For each of 6 films that contain oxygen, the table gives the ionisation energy, electron affinity and minimum direct gap as calculated with PBEsol in SIESTA. Crystal structures were relaxed beforehand with HSE06.

| crystal | crystal structure | film | ionisation energy (eV) | electron affinity (eV) | minimum direct gap (eV) |
|---|---|---|---|---|---|
| LaNbO4(101) | I4_1/a | 14.6 Å | 5.17 | 1.03 | 4.22 |
| Sr3Al2O6(101) | I4/mmm | 3.7 Å | 4.72 | 1.86 | 3.14 |
| TiZnO3(10-11) | R-3 | 8.4 Å | 6.66 | 3.73 | 2.95 |
| SrSnO3(001) | Pnma | 5.7 Å | 4.61 | 2.57 | 2.05 |
| LaZnPO(100) | P4/nmm | 8.0 Å | 3.78 | 2.42 | 1.36 |
| AlWO4(110) | C2/m | 14.5 Å | 5.35 | 4.59 | 0.76 |

No crystal in the table exceeds AlWO4(110) in electron affinity (4.59 eV), and none falls below LaNbO4(101) (1.03 eV). The table shows a broad inverse relation between electron affinity and minimum direct gap: a larger electron affinity usually accompanies a smaller minimum direct gap. An exception is TiZnO3(10-11): its electron affinity is larger than that of LaZnPO(100) (3.73 eV against 2.42 eV), yet its minimum direct gap is larger (2.95 eV against 1.36 eV).